The table gives the lattice parameter c and band gap calculated for 8 crystals of space group P6_3/mcm that contain oxygen. The calculations were performed with VASP 6.6.1 at the r2SCAN level.

```
crystal  c (Å)  band gap (eV)
Li2CO3    5.28           4.40
Zr5Sn3O   5.76           0.00
Na2CO3    5.93           4.93
K2CO3     6.83           4.98
Tl2CO3    7.10           0.89
Rb2CO3    7.20           4.50
In2CO3    7.58           0.00
Cs2CO3    7.63           3.80
```

The largest lattice parameter c in the table is found for Cs2CO3 (7.63 Å), and the smallest for Li2CO3 (5.28 Å). No consistent trend linking the band gap to the lattice parameter c can be identified from the values listed. The lattice parameter c of In2CO3 and Cs2CO3 is almost the same (7.58 Å and 7.63 Å), but their band gap differs clearly (0.00 eV and 3.80 eV).